Properties of crystals that contain selenium: formation energy, density and volume per atom

The table below gives the formation energy, density and volume per atom of 12 crystals that contain selenium, all calculated with PET-OMat-S in UPET 0.3.1.

```
crystal              formation energy (eV/atom)  density (g/cm³)  volume per atom (Å³)
TaNbSe5 (I4mm)                          −0.2547             3.91                 40.57
Pb4Te2SeS (C2)                          −0.4590             7.64                 32.48
Sn2PbTe2Se (P2_1/m)                     −0.3798             6.75                 31.94
MgZn3Cd4Te5Se3 (Pm)                     −0.5834             5.19                 30.92
CdPb3Se2S2 (R3m)                        −0.5309             7.39                 26.84
InSe (I4/mmm)                           −0.4591             6.27                 25.66
Zn2Cd3Se2S3 (Cm)                        −0.6779             4.79                 25.02
Cu2ZnSnSe4 (I-42m)                      −0.3924             5.45                 23.87
AlAgSeS (Cc)                            −0.6949             4.37                 23.35
Cu3SbSe4 (I-42m)                        −0.1842             5.60                 23.28
PtSe (P4_2/m)                           −0.2942            11.20                 20.32
Li2SeS (P6_3mc)                         −0.9145             2.89                 17.93
```

At one end of the range stands TaNbSe5, with a volume per atom of 40.57 Å³. At the other stands Li2SeS, with 17.93 Å³. No consistent connection between the volume per atom and the formation energy can be seen among these crystals. Splitting the table gives a mean volume per atom of 31.78 Å³ for the 3 crystals that contain tellurium and of 25.20 Å³ for all others.